Maximum atomic spin moments of crystals of space group Pmma

Calculated maximum atomic spin moments for 6 crystals of space group Pmma (PBEsol, FLEUR MaX-R8.1). Mean atomic mass comes straight from the formula, not from the calculations.

```
crystal,mean atomic mass (u),max. spin moment of an atom (μB)
Fe4Co2NiPd,63.29,2.65
Fe2CoNi,57.33,2.49
FeNi2Pt,92.08,2.97
Nb2Co2CuAg,79.18,0.45
TiCo4W,77.91,0.36
CoPd,82.68,1.95
```

In this table the mean atomic mass and the maximum atomic spin moment show no clear relation. Range of maximum atomic spin moment: from 0.36 μB for TiCo4W up to 2.97 μB for FeNi2Pt. Mean maximum atomic spin moment: 2.70 μB for the 3 crystals that contain iron, 0.92 μB for the rest.